The table below lists the ionisation energy, surface energy and electron affinity of 15 films that contain cadmium. All values were calculated with PBE in GPAW 26.7.0.

\begin{tabular}{lrrrrr}
\hline
crystal & crystal structure & film & ionisation energy (eV) & surface energy (J/m²) & electron affinity (eV) \\
\hline
MnCdTe2(11-20) & P-3m1 & 4.2 Å & 5.05 & 0.12 & 4.6 \\
CdSe2(001) & Pa-3 & 6.7 Å & 5.07 & 0.13 & 4.3 \\
ZnCdHgTe3(010) & Imm2 & 4.6 Å & 5.23 & 0.14 & 3.6 \\
HgCdTe2(11-20) & R3m & 7.1 Å & 5.12 & 0.18 & 4.1 \\
MgCd3Te2Se2(11-20) & P3m1 & 4.5 Å & 5.79 & 0.18 & 3.5 \\
ZnCd2Te3(11-20) & P3m1 & 9.2 Å & 5.31 & 0.19 & 3.9 \\
Cd6Te5Se(10-10) & P31m & 6.9 Å & 5.55 & 0.20 & 3.9 \\
CdHgSeS(11-20) & P3m1 & 8.6 Å & 5.82 & 0.24 & 4.6 \\
Cd5Se2S3(010) & Cm & 8.5 Å & 5.89 & 0.30 & 4.4 \\
CdF2(111) & fluorite & 19.0 Å & 8.28 & 0.31 & 5.3 \\
MgCdSe2(11-20) & P3m1 & 6.5 Å & 5.97 & 0.34 & 3.8 \\
Cd2As2O7(110) & C2/m & 16.7 Å & 7.25 & 0.35 & 5.5 \\
CdSnP2(11-20) & R3m & 8.5 Å & 5.13 & 0.46 & 4.6 \\
HfAl2CdO6(11-20) & P-3m1 & 3.4 Å & 6.55 & 0.63 & 3.6 \\
CdSnO3(001) & C2/m & 14.4 Å & 7.13 & 0.84 & 6.2 \\
\hline
\end{tabular}

The ionisation energy and the surface energy tend to go together here. In most cases, a crystal whose ionisation energy is higher also has a surface energy that is higher, although there can be exceptions. One exception is given by CdHgSeS(11-20) and CdSnP2(11-20), with values of ionisation energy of 5.82 eV and 5.13 eV and values of surface energy of 0.24 J/m² and 0.46 J/m². Here the crystal with the higher ionisation energy, CdHgSeS(11-20), has the lower surface energy. The crystal with the highest surface energy is CdSnO3(001) (0.84 J/m²), and the one with the lowest surface energy is MnCdTe2(11-20) (0.12 J/m²).